# Results for crystals that contain aluminium: band gaps

The following 17 crystals that contain aluminium are shown with band gaps. The calculations used G0W0@PBE and were run in VASP. Before these calculations, all crystal structures had been relaxed with r2SCAN. The mean atomic mass comes from the chemical formula, not from the calculations.

| crystal | band gap (eV) | mean atomic mass (u) |
|---|---|---|
| AlIn2Sb3 (Imm2) | 0.70 | 103.65 |
| AlIn3SbAsP2 (Cm) | 0.61 | 78.76 |
| AlGa2InAs4 (Cm) | 0.94 | 72.62 |
| Al2Ga2SbAs3 (Pm) | 1.30 | 67.49 |
| Al2SbAs (P3m1) | 1.26 | 62.66 |
| GaAlAs2 (P-4m2) | 1.72 | 61.64 |
| AlGa2AsP2 (P3m1) | 1.90 | 50.55 |
| Al4GaInAs2P4 (C2) | 1.98 | 47.18 |
| AlNi (CsCl type) | 0.00 | 42.84 |
| Sr2AlSbO6 (Fm-3m) | 4.31 | 42.00 |
| Al2AsP (P3m1) | 2.02 | 39.96 |
| AlGa3O6 (R3) | 5.42 | 33.21 |
| ScAlN2 (R3m) | 4.09 | 24.99 |
| ScAlN2 (P3m1) | 4.22 | 24.99 |
| AlGaB2N4 (Cm) | 5.49 | 21.79 |
| AlN (zinc blende) | 4.72 | 20.49 |
| AlB2PN2 (P3m1) | 1.85 | 17.93 |

Where the mean atomic mass is higher, the band gap is mostly smaller. Compare Sr2AlSbO6 and AlB2PN2. The mean atomic mass is higher for Sr2AlSbO6 (42.00 u) than for AlB2PN2 (17.93 u). The band gap is larger for Sr2AlSbO6 (4.31 eV) than for AlB2PN2 (1.85 eV). Al2Ga2SbAs3 and AlNi break the tendency too. Al2Ga2SbAs3 has the higher mean atomic mass, 67.49 u against 42.84 u. Yet its band gap is larger: 1.30 eV against 0.00 eV. The 5 crystals that contain nitrogen have a mean band gap of 4.07 eV. The rest average 1.85 eV. AlGaB2N4 has the largest band gap in the table, 5.49 eV. AlNi has the smallest band gap, 0.00 eV.